## Calculated electron affinity, ionisation energy and band gap of films that contain silicon

Below are the electron affinity, ionisation energy and band gap of 16 films that contain silicon. All values come from calculations with PBEsol in GPAW 26.7.0.

\begin{tabular}{lrrrrr}
\hline
crystal & crystal structure & film & electron affinity (eV) & ionisation energy (eV) & band gap (eV) \\
\hline
Si3Ge3SnC(010) & Cm & 7.7 Å & 4.7 & 4.8 & 0.0 \\
SiGe3(010) & Imm2 & 19.6 Å, H-capped & 4.0 & 4.2 & 0.2 \\
TaSi2C3(11-20) & P3m1 & 6.3 Å & 4.2 & 4.4 & 0.2 \\
NbSiC2(11-20) & P6\_3mc & 6.4 Å & 3.7 & 4.2 & 0.5 \\
Si4GeC3(010) & Cm & 8.0 Å & 4.3 & 4.8 & 0.5 \\
Si5Ge(010) & Imm2 & 17.4 Å, H-capped & 3.8 & 4.5 & 0.7 \\
SiGe5(010) & Imm2 & 12.0 Å, H-capped & 3.6 & 4.4 & 0.7 \\
SnGeSiC(11-20) & R3m & 3.7 Å & 4.1 & 5.0 & 0.8 \\
TiSiO4(001) & P2\_1 & 4.8 Å & 5.0 & 6.0 & 1.0 \\
SiC(110) & zinc blende & 20.0 Å, H-capped & 3.6 & 5.0 & 1.4 \\
Si3Ge2Sn(010) & Imm2 & 4.0 Å, H-capped & 3.3 & 4.7 & 1.5 \\
ZnSiO3(100) & C2/m & 17.6 Å & 4.8 & 6.3 & 1.5 \\
SiSn(100) & Imm2 & 4.2 Å, H-capped & 3.1 & 4.9 & 1.8 \\
SiGeSn(11-20) & P3m1 & 4.2 Å, H-capped & 3.1 & 4.9 & 1.8 \\
SiGe(100) & Ama2 & 3.9 Å, H-capped & 3.0 & 5.0 & 2.0 \\
SiO2(100) & P4\_32\_12 & 7.5 Å & 1.9 & 7.8 & 5.9 \\
\hline
\end{tabular}

In general, a higher ionisation energy goes with a larger band gap in this table. With an ionisation energy of 6.0 eV, TiSiO4(001) exceeds SiSn(100) (4.9 eV) in this respect, yet the band gap of TiSiO4(001), 1.0 eV, is smaller than that of SiSn(100), 1.8 eV. Of the entries, 3 contain oxygen, and their mean band gap is 2.8 eV, compared with 0.9 eV for the remaining crystals. The largest band gap in the table belongs to SiO2(100) (5.9 eV), the smallest to Si3Ge3SnC(010) (0.0 eV).